# Minimum optical phonon frequency, Young's modulus and bulk modulus for crystals of space group Pmmn

This table holds calculated minimum optical phonon frequency, Young's modulus and bulk modulus for 11 crystals of space group Pmmn. The method is PET-OMat-S, and the program is UPET.

| crystal | min. optical phonon at Γ (cm⁻¹) | Young's modulus (GPa) | bulk modulus (GPa) |
|---|---|---|---|
| ScInN2 | 109.04 | 254.39 | 177.4 |
| HfNbN2 | 130.75 | 397.38 | 286.2 |
| CoCu | 131.07 | 178.92 | 166.0 |
| Li2VAlO4 | 103.32 | 142.83 | 113.0 |
| Ni3Pd | 102.10 | 158.94 | 185.9 |
| Ni3Ru | 134.09 | 212.30 | 187.8 |
| CuAg | 63.95 | 69.94 | 108.7 |
| NiPd | 114.47 | 149.91 | 178.4 |
| TaVNi4 | 93.65 | 178.79 | 203.4 |
| Co3Ag | 83.06 | 125.97 | 146.9 |
| HfVNi4 | 76.58 | 159.71 | 173.3 |

The minimum optical phonon frequency is mostly higher where the Young's modulus is higher. Against this tendency, the Young's modulus of TaVNi4 exceeds that of NiPd (178.79 GPa against 149.91 GPa), while its minimum optical phonon frequency is lower: 93.65 cm⁻¹ against 114.47 cm⁻¹. The Young's modulus of CoCu (178.92 GPa) is close to that of TaVNi4 (178.79 GPa). Their minimum optical phonon frequencies, 131.07 cm⁻¹ and 93.65 cm⁻¹, are not.